### Surface energy and mean nearest-neighbour distance of films with (001) faces that contain germanium

The table lists the surface energy and mean nearest-neighbour distance of 11 films with (001) faces that contain germanium, which we calculate with PET-OMat-S in UPET 0.3.1.

<table>
<tr><th>crystal</th><th>crystal structure</th><th>film</th><th>surface energy (J/m²)</th><th>mean nearest-neighbour distance (Å)</th></tr>
<tr><td>GeTe(001)</td><td>Pnma</td><td>4.3 Å</td><td>0.14</td><td>2.781</td></tr>
<tr><td>WGe2(001)</td><td>I4/mmm</td><td>16.6 Å</td><td>1.30</td><td>2.689</td></tr>
<tr><td>ScGe(001)</td><td>Cmcm</td><td>16.8 Å</td><td>1.16</td><td>2.688</td></tr>
<tr><td>HfCuGe(001)</td><td>I4/mmm</td><td>13.3 Å</td><td>1.57</td><td>2.632</td></tr>
<tr><td>NiPd2IrGe2(001)</td><td>P-4m2</td><td>6.4 Å</td><td>1.08</td><td>2.576</td></tr>
<tr><td>WGe(001)</td><td>P2_13</td><td>7.5 Å</td><td>1.66</td><td>2.553</td></tr>
<tr><td>MnGe(001)</td><td>P2_13</td><td>7.1 Å</td><td>1.25</td><td>2.465</td></tr>
<tr><td>Ru2SiGe(001)</td><td>P2_1</td><td>9.5 Å</td><td>2.02</td><td>2.406</td></tr>
<tr><td>Pd2SiGe(001)</td><td>P2_1</td><td>5.4 Å</td><td>0.68</td><td>2.394</td></tr>
<tr><td>NiGe(001)</td><td>Pnma</td><td>11.5 Å</td><td>1.24</td><td>2.367</td></tr>
<tr><td>CoGe(001)</td><td>P2_13</td><td>4.6 Å</td><td>1.24</td><td>2.354</td></tr>
</table>

No consistent trend links the surface energy to the mean nearest-neighbour distance among the crystals listed. GeTe(001) has the largest mean nearest-neighbour distance in the table (2.781 Å), and CoGe(001) has the smallest mean nearest-neighbour distance (2.354 Å).